## Maximum atomic spin moment, density of states near the Fermi level and work function in single layers, computed values

Below are 6 single layers. We calculated their maximum atomic spin moment, density of states near the Fermi level and work function with rSCAN, using GPAW. We did not relax the structures with the same method. The relaxation was done before, with PBEsol.

<table>
<tr><th>crystal</th><th>max. spin moment of an atom (μB)</th><th>DOS within 0.2 eV of the Fermi level (states/eV per atom)</th><th>work function (eV)</th></tr>
<tr><td>FeBr2</td><td>3.472</td><td>0.7</td><td>5.1</td></tr>
<tr><td>VClO</td><td>1.814</td><td>0.4</td><td>5.6</td></tr>
<tr><td>FeCoO4</td><td>2.361</td><td>0.3</td><td>7.7</td></tr>
<tr><td>CrPbTe3</td><td>2.921</td><td>0.3</td><td>5.0</td></tr>
<tr><td>CdFePBr</td><td>2.843</td><td>0.2</td><td>5.4</td></tr>
<tr><td>FeRhO4</td><td>2.385</td><td>0.4</td><td>7.3</td></tr>
</table>

The work function is largest for FeCoO4 (7.7 eV) and smallest for CrPbTe3 (5.0 eV). As a rule, a larger maximum atomic spin moment comes with a smaller work function. There may be exceptions.

Take FeBr2 and CrPbTe3. The maximum atomic spin moment of FeBr2 is larger (3.472 μB vs. 2.921 μB), but its work function is larger (5.1 eV vs. 5.0 eV). This goes against the trend. Of the crystals listed, 3 contain oxygen. Their work function averages 6.9 eV, against 5.2 eV for the others.